## Memo on maximum gap near the Fermi level and maximum atomic spin moment of point defects in crystals that contain magnesium

This memo covers 6 point defects in crystals that contain magnesium. For each one the table gives the maximum gap near the Fermi level and maximum atomic spin moment, calculated with optB88-vdW in SIESTA. I did not relax the structures in this step. They had been relaxed with PBEsol beforehand.

| crystal | crystal structure | defect | max. gap near the Fermi level (eV) | max. spin moment of an atom (μB) |
|---|---|---|---|---|
| MgZn2O3 | Cm | Cu-doped, cell of 36 atoms | 0.998 | 0.57 |
| MgZnO2 | P-4m2 | Zn vacancy, cell of 31 atoms | 2.259 | 0.32 |
| Mg6ZnO7 | R-3m | 4.76% N | 2.928 | 0.69 |
| MgZnCd2S4 | P3m1 | Fe-doped, cell of 32 atoms | 0.907 | 3.35 |
| Mg4ZnO5 | R-3m | Au-doped, cell of 40 atoms | 0.854 | 0.47 |
| MgO | rock salt | P-doped, cell of 32 atoms | 3.036 | 0.48 |

I find the largest maximum atomic spin moment for Fe-doped MgZnCd2S4, 3.35 μB, and the smallest maximum atomic spin moment for the Zn vacancy in MgZnO2, 0.32 μB. Knowing the maximum atomic spin moment of a crystal in this set tells me little about its maximum gap near the Fermi level.